### Mean nearest-neighbour distance and work function of films that contain silver: calculated values

The table lists 9 films that contain silver together with their mean nearest-neighbour distance and work function. All values were calculated with PBEsol in VASP.

```
crystal         crystal structure                     film  mean nearest-neighbour distance (Å)  work function (eV)
ZnAg3(111)                      –   9 Å, Ag at the surface                               2.8048                4.71
MgAg(10-10)                  R-3m                    4.3 Å                               2.7828                3.78
NiAg(110)               CsCl type                    8.5 Å                               2.5635                4.79
AgAuPdSn(100)              Pmn2_1                    4.7 Å                               2.7941                4.57
Ag3SeO2(101)                    –   8 Å, Se at the surface                               2.1342                5.20
Ag2Pt4Mo3(001)                  –  12 Å, Ag at the surface                               2.7120                4.74
Ag2Te(001)                 P2_1/c                   11.4 Å                               2.7534                4.19
LaAgSb2(100)               P4/nmm                    6.6 Å                               2.9417                4.14
InAg2Au(11-20)               P3m1                    6.0 Å                               2.7486                4.33
```

The work function ranges from 3.78 eV for MgAg(10-10) to 5.20 eV for Ag3SeO2(101). So Ag3SeO2(101) has the largest value, and MgAg(10-10) has the smallest. The work function and the mean nearest-neighbour distance are roughly opposed here. A larger work function generally comes with a smaller mean nearest-neighbour distance. An example against the trend is ZnAg3(111) compared with Ag2Te(001). With 4.71 eV against 4.19 eV, ZnAg3(111) has the larger work function. Its mean nearest-neighbour distance, however, is larger: 2.8048 Å against 2.7534 Å.